## Band gaps computed for crystals of space group Cm that contain boron

Table 1 gives calculated values of band gaps for 20 crystals of space group Cm that contain boron. The calculations used PBE and were run in GPAW. The crystal structures were relaxed beforehand with PBEsol. The column of mean atomic masses is derived from the formulas, not from the calculations.

| crystal | band gap (eV) | mean atomic mass (u) |
|---|---|---|
| B4C | 2.87 | 11 |
| GeB12C2 | 2.30 | 15 |
| Sc3AlB2N6 | 1.25 | 22 |
| GeB4 | 0.00 | 23 |
| ScGa2B3N6 | 2.52 | 25 |
| GaB4P5 | 0.46 | 27 |
| AlGa3B2N6 | 2.95 | 28 |
| Nb2B2SO7 | 1.11 | 29 |
| ScGa2BN4 | 2.16 | 31 |
| Al3InB2P6 | 0.46 | 34 |
| AlB3As2P2 | 0.00 | 34 |
| FeNi3B4 | 0.00 | 34 |
| YGa2BN4 | 1.17 | 37 |
| MnCo2NiB2 | 0.00 | 42 |
| FeCo2NiB2 | 0.00 | 42 |
| AlBAs2 | 0.00 | 47 |
| AlInB10As12 | 0.19 | 48 |
| Al4BSb2As3 | 0.00 | 59 |
| Al2In2BAs5 | 0.41 | 67 |
| FePt3B4 | 0.00 | 86 |

Crystals with a higher mean atomic mass tend to have a smaller band gap. One exception concerns YGa2BN4 and GeB4. Of the two, YGa2BN4 has the higher mean atomic mass, at 37 u compared with 23 u. Its band gap of 1.17 eV is nevertheless larger than the 0.00 eV found for GeB4.

Another exception involves Al2In2BAs5 and AlB3As2P2. Here Al2In2BAs5 has a higher mean atomic mass, 67 u versus 34 u. Its band gap of 0.41 eV is still larger than the 0.00 eV of AlB3As2P2. The mean band gap is 2.01 eV over the 5 crystals that contain nitrogen. Over all other crystals it is 0.52 eV.